**A table of minimum direct gaps for crystals of space group C2/m**

This table gives calculated minimum direct gaps for 6 crystals of space group C2/m. The calculations used WC and were run in GPAW 26.7.0. The geometries used here had been relaxed with r2SCAN first. The mean atomic mass is set by the formula alone, not by the calculations.

```
crystal,minimum direct gap (eV),mean atomic mass (u)
AlInO3,2.14,38
SiGeSn2O8,1.49,39
ZnGe2O3,2.07,43
Mg2Bi2O7,0.72,53
ZnSn2O3,1.67,58
Pb4Te2SeS,0.49,149
```

On the whole, the mean atomic mass drops as the minimum direct gap rises, though not in every case. ZnGe2O3 and SiGeSn2O8 are an exception. ZnGe2O3 has a larger minimum direct gap than SiGeSn2O8 (2.07 eV and 1.49 eV), but a higher mean atomic mass (43 u and 39 u). The largest minimum direct gap belongs to AlInO3 (2.14 eV), the smallest minimum direct gap to Pb4Te2SeS (0.49 eV).